The density, shear modulus, density of states near the Fermi level and longitudinal speed of sound of selected crystals of space group R3m, as calculated

For 8 crystals of space group R3m, we report the density, shear modulus, density of states near the Fermi level and longitudinal speed of sound as obtained from calculations with PBE, run in VASP.

```
crystal	density (g/cm³)	shear modulus (GPa)	DOS within 0.2 eV of the Fermi level (states/eV per atom)	longitudinal speed of sound (km/s)
Al2CuAg	6.0	38.7	0.30	4.95
TiVC	5.1	44.3	0.89	6.71
Ta3C2	14.5	134.6	0.43	5.56
Si6SnC	3.3	56.6	0.09	7.17
Li2Ag	3.8	9.7	0.37	3.39
ZnGeAs2	5.0	27.4	0.17	4.30
AlBSbAs	4.5	53.0	0.19	5.66
AlBSb2	4.8	39.8	0.05	4.88
```

Looking at the longitudinal speed of sound and the shear modulus side by side, the two tend to increase together: a higher longitudinal speed of sound mostly comes with a higher shear modulus. An example that runs the other way is TiVC, whose longitudinal speed of sound of 6.71 km/s is higher than the 5.56 km/s of Ta3C2, while its shear modulus, 44.3 GPa, is lower than the 134.6 GPa found for Ta3C2.

The shear modulus ranges from 9.7 GPa for Li2Ag up to 134.6 GPa for Ta3C2. Ta3C2 and AlBSbAs have nearly the same longitudinal speed of sound, 5.56 km/s and 5.66 km/s, but clearly different shear moduli, 134.6 GPa and 53.0 GPa.